## Calculated band gaps for crystals of space group I-4 that contain selenium

For this comparison I took 6 crystals of space group I-4 that contain selenium and calculated their band gaps with PBE, using FLEUR MaX-R8.1. The geometries were relaxed beforehand, using PBEsol. No calculation lies behind the mean atomic mass. The formula fixes it.

```
crystal	mean atomic mass (u)	band gap (eV)
CaAl2Se4	58.56	3.0
ZnAl2Se4	62.18	2.3
Li2AlInSe4	58.95	2.3
HgAl2Se4	81.49	1.6
ZnIn2Se4	87.27	1.0
VAlSe4	65.63	0.3
```

Crystals with a larger band gap mostly turn out to have a lower mean atomic mass. The rule does not hold for HgAl2Se4 compared with VAlSe4. Its band gap is larger (1.6 eV versus 0.3 eV), but its mean atomic mass is higher (81.49 u versus 65.63 u). The largest band gap in the table belongs to CaAl2Se4, at 3.0 eV, and the smallest to VAlSe4, at 0.3 eV.